For 8 films with (110) faces that contain bismuth, the ionisation energy and surface energy were calculated with PBEsol using GPAW, and the results are collected in the following table.

| crystal | crystal structure | film | ionisation energy (eV) | surface energy (J/m²) |
|---|---|---|---|---|
| TaBiO4(110) | I4_1/amd | 10.5 Å | 7.38 | 0.61 |
| NbBiTe4(110) | Imma | 5.7 Å | 4.63 | 0.25 |
| InBi(110) | zinc blende | 11.8 Å | 4.13 | 0.34 |
| GaBi(110) | zinc blende | 8.9 Å | 4.09 | 0.42 |
| ZrCoBi(110) | half-Heusler | 4.3 Å | 3.98 | 1.56 |
| BaSrBiCl(110) | P4/mmm | 6.6 Å | 3.34 | 0.25 |
| Ca2AuBi(110) | Heusler | 5.3 Å | 3.24 | 0.59 |
| Na3Bi(110) | Fm-3m | 5.4 Å | 2.98 | 0.32 |

Here the surface energy varies without any evident dependence on the ionisation energy.